Here, 15 crystals that contain sulfur are listed with their volume per atom and minimum direct gap. Each value was computed with AM05 in Quantum ESPRESSO.

```
crystal           volume per atom (Å³)  minimum direct gap (eV)
MgS (rock salt)                 17.537                     3.64
Y2SO2 (P-3m1)                   16.101                     3.32
Lu2SO2 (P-3m1)                  14.701                     3.10
CaS (rock salt)                 22.603                     3.07
CsLiS (P4/nmm)                  26.118                     2.77
CsNaS (P4/nmm)                  30.312                     2.63
CsKS (P4/nmm)                   35.872                     2.39
BaS (rock salt)                 32.495                     2.22
Hg3S2Cl2 (I2_13)                26.481                     2.05
YPS4 (I-4)                      22.901                     2.03
SrCu2S2 (I4/mmm)                17.145                     0.99
CaCu2S2 (I4/mmm)                16.067                     0.97
BaAg2S2 (P-3m1)                 23.023                     0.91
Cd2SeS (P-4m2)                  26.593                     0.72
Cd3HgSeS3 (P3m1)                26.096                     0.31
```

The volume per atom ranges from 14.701 Å³ for Lu2SO2 to 35.872 Å³ for CsKS. Knowing the minimum direct gap of a crystal in this table does not help much to guess its volume per atom. In the series CsLiS 26.118 Å³, CsNaS 30.312 Å³, CsKS 35.872 Å³, one element is replaced by the next one down its group. Each step increases the volume per atom.